Below are the band gaps for 17 crystals that contain arsenic, calculated with B3LYP as implemented in PySCF 2.15.1. The geometries used here come from an earlier relaxation with PBE. The mean atomic mass column comes straight from the chemical formula rather than from the calculations.

| crystal | structure | mean atomic mass (u) | band gap (eV) |
|---|---|---|---|
| Al4SbAs3 | Amm2 | 56.81 | 2.0 |
| In3AsP2 | P3m1 | 80.22 | 0.9 |
| GaAlAs2 | P-4m2 | 61.64 | 2.1 |
| GaAs | zinc blende | 72.32 | 1.1 |
| Al3AsP2 | P3m1 | 36.30 | 2.8 |
| Ga4As3P | P-43m | 66.83 | 1.6 |
| In2AsP | P3m1 | 83.88 | 0.8 |
| AlB2AsP2 | P3m1 | 30.91 | 1.9 |
| Al2AsP | P3m1 | 39.96 | 3.1 |
| Al3SbAs2 | I-4m2 | 58.76 | 2.4 |
| Al4As3P | P-43m | 45.46 | 2.9 |
| Al3InAs4 | P-43m | 61.93 | 2.4 |
| Al3As2P | Imm2 | 43.63 | 3.0 |
| Ga2AsP | P3m1 | 61.34 | 1.7 |
| AlInSbAs | P3m1 | 84.62 | 0.8 |
| Al4SbAs2P | Pm | 51.31 | 2.0 |
| Ga3As2N | I-4m2 | 62.17 | 0.0 |

As a rough rule in this table, the band gap is smaller for crystals whose mean atomic mass is higher, although not every pair follows it. This does not hold for Al3SbAs2 and AlB2AsP2: the mean atomic mass of Al3SbAs2 is higher (58.76 u compared with 30.91 u), but its band gap is larger, 2.4 eV against 1.9 eV. For the 11 crystals that contain aluminium, the mean band gap is 2.3 eV. The rest of the table averages 1.0 eV.